## Point defects in crystals that contain nitrogen: maximum atomic spin moment and maximum shift of a host atom

The following table collects calculated maximum atomic spin moment and maximum shift of a host atom for 8 point defects in crystals that contain nitrogen. We obtain them with PBEsol in VASP 6.6.1.

| crystal | crystal structure | defect | max. spin moment of an atom (μB) | max. shift of a host atom (Å) |
|---|---|---|---|---|
| AlFe3N4 | R3m | Fe vacancy (site 1 of 3), cell of 31 atoms | 0.00 | 0.121 |
| ScAl3Ga4N8 | Pm | N vacancy (site 1 of 8), cell of 31 atoms | 0.12 | 0.130 |
| MgSiN2 | I-42d | Mg vacancy, cell of 31 atoms | 0.31 | 0.163 |
| Zr3Ge3N8 | R3 | Ge vacancy, cell of 27 atoms | 0.33 | 0.962 |
| GaInN2 | P-4m2 | Ga vacancy, cell of 31 atoms | 0.39 | 0.336 |
| Al5GaN6 | P31m | N interstitial, cell of 37 atoms | 0.40 | 0.659 |
| GaAl3N4 | P-43m | Ga vacancy, cell of 31 atoms | 0.42 | 0.164 |
| ScV2BrN2 | P-6m2 | Br vacancy, cell of 23 atoms | 0.97 | 1.704 |

As a rule, the maximum shift of a host atom is larger where the maximum atomic spin moment is larger. The Ga vacancy in GaAl3N4 runs against this tendency: its maximum atomic spin moment is larger than that of the Ge vacancy in Zr3Ge3N8 (0.42 μB against 0.33 μB), yet its maximum shift of a host atom is smaller (0.164 Å against 0.962 Å). On average, the maximum shift of a host atom is 0.269 Å for the 4 crystals that contain aluminium and 0.791 Å for the rest. Of all entries, the Br vacancy in ScV2BrN2 has the largest maximum shift of a host atom, at 1.704 Å, and the Fe vacancy in AlFe3N4 the smallest maximum shift of a host atom, at 0.121 Å.